Table of crystals of three elements with their density and mean nearest-neighbour distance

Here are 7 crystals of three elements with their density and mean nearest-neighbour distance. The values come from PBE calculations run in VASP 6.6.1. The mean atomic mass doesn't come out of the calculations at all. It is fixed by the formula.

```
crystal           density (g/cm³)  mean atomic mass (u)  mean nearest-neighbour distance (Å)
Pt3SiGe (Cmcm)             14.198                 137.2                                2.514
In4CuAg3 (Pmm2)             8.246                 105.8                                2.845
ZrHf2Se6 (P-3m1)            7.202                 102.4                                2.831
Al3Rh2Ir (Cmmm)             9.759                  79.8                                2.597
Co2HgO3 (Cm)                7.084                  61.1                                1.940
Ge3P2N2 (Pm)                4.437                  44.0                                2.032
Al5BN6 (P1)                 3.145                  19.1                                1.745
```

Broadly, the crystals with a higher mean atomic mass are the ones with a larger mean nearest-neighbour distance, though there are exceptions. Pt3SiGe doesn't fit that tendency. Its mean atomic mass is higher than that of ZrHf2Se6 (137.2 u against 102.4 u), yet its mean nearest-neighbour distance is smaller (2.514 Å against 2.831 Å). The largest mean nearest-neighbour distance here belongs to In4CuAg3, at 2.845 Å. The smallest mean nearest-neighbour distance belongs to Al5BN6, at 1.745 Å.